This table lists the mean nearest-neighbour distance and surface energy of 12 films with (110) faces. All values were calculated with PET-OMAD-S in UPET 0.3.1.

| crystal | crystal structure | film | mean nearest-neighbour distance (Å) | surface energy (J/m²) |
|---|---|---|---|---|
| In(110) | fcc | 9.8 Å | 3.1780 | 0.47 |
| PbSe(110) | rock salt | 8.8 Å | 2.8598 | 0.33 |
| SrMgSe2(110) | P4/mmm | 14.8 Å | 2.8166 | 0.22 |
| ZrHfSi2(110) | P4/mmm | 5.3 Å | 2.6785 | 1.23 |
| Hf2ZnRe(110) | Heusler | 4.6 Å | 2.6475 | 1.88 |
| WMo3(110) | P4/mmm | 4.5 Å | 2.5701 | 3.00 |
| Al2PtRh(110) | P4/mmm | 8.8 Å | 2.5324 | 1.29 |
| RuGe(110) | CsCl type | 8.5 Å | 2.5322 | 1.35 |
| AlRh(110) | CsCl type | 12.7 Å | 2.5271 | 1.90 |
| TiAlRu2(110) | P4/mmm | 4.3 Å | 2.5066 | 2.47 |
| AlCu2Mo(110) | P4/mmm | 7.9 Å | 2.4851 | 1.70 |
| TiN(110) | rock salt | 10.4 Å | 2.0386 | 3.04 |

In this set, TiN(110) has the highest surface energy: 3.04 J/m². SrMgSe2(110) lies at the other end, with 0.22 J/m². The mean nearest-neighbour distance and the surface energy tend to move in opposite directions in this table. A crystal with a larger mean nearest-neighbour distance will most often have a lower surface energy. A few may break the pattern. Not every pair follows the trend. For WMo3(110) the mean nearest-neighbour distance is 2.5701 Å and the surface energy is 3.00 J/m². For AlCu2Mo(110) they are 2.4851 Å and 1.70 J/m². So WMo3(110) has the larger mean nearest-neighbour distance, but its surface energy is higher. Take WMo3(110) and RuGe(110). By mean nearest-neighbour distance they are almost twins, at 2.5701 Å and 2.5322 Å. By surface energy they differ clearly, at 3.00 J/m² and 1.35 J/m².